Below you'll find minimum direct gaps for 12 crystals that contain zirconium. These are calculated values (LDA, run in VASP). The atomic positions and cells were relaxed with r2SCAN first, and the calculations here were run on those structures. Mean atomic mass is just worked out from the formula, so it isn't a computed result like the other columns.

```json
[
  {"crystal": "ZrO2", "structure": "P3_121", "mean atomic mass (u)": 41, "minimum direct gap (eV)": 4.503},
  {"crystal": "Sr2ZrSnO6", "structure": "I4/m", "mean atomic mass (u)": 48, "minimum direct gap (eV)": 4.085},
  {"crystal": "BaSrZrGeO6", "structure": "F-43m", "mean atomic mass (u)": 48, "minimum direct gap (eV)": 4.084},
  {"crystal": "KZr2AlO6", "structure": "Amm2", "mean atomic mass (u)": 34, "minimum direct gap (eV)": 3.368},
  {"crystal": "BaSrZrHfO6", "structure": "F-43m", "mean atomic mass (u)": 59, "minimum direct gap (eV)": 3.320},
  {"crystal": "NaZr2BiO6", "structure": "R3", "mean atomic mass (u)": 51, "minimum direct gap (eV)": 3.255},
  {"crystal": "ZrAl2PbO6", "structure": "P4/mmm", "mean atomic mass (u)": 45, "minimum direct gap (eV)": 2.620},
  {"crystal": "Zr2HfGeO8", "structure": "Amm2", "mean atomic mass (u)": 47, "minimum direct gap (eV)": 2.585},
  {"crystal": "Ba2ZrSnO6", "structure": "P4/mmm", "mean atomic mass (u)": 58, "minimum direct gap (eV)": 2.563},
  {"crystal": "ZrSnPb2O6", "structure": "I4/m", "mean atomic mass (u)": 72, "minimum direct gap (eV)": 2.333},
  {"crystal": "ZrHfPb2O6", "structure": "Fm-3m", "mean atomic mass (u)": 78, "minimum direct gap (eV)": 2.313},
  {"crystal": "ZrCoBi", "structure": "half-Heusler", "mean atomic mass (u)": 120, "minimum direct gap (eV)": 1.707}
]
```

Crystals with a larger minimum direct gap mostly have a lower mean atomic mass, though not in every case. BaSrZrHfO6 and Zr2HfGeO8 go against it. The minimum direct gap of BaSrZrHfO6 is larger than that of Zr2HfGeO8 (3.320 eV and 2.585 eV), but the mean atomic mass of BaSrZrHfO6 is higher: 59 u compared with 47 u.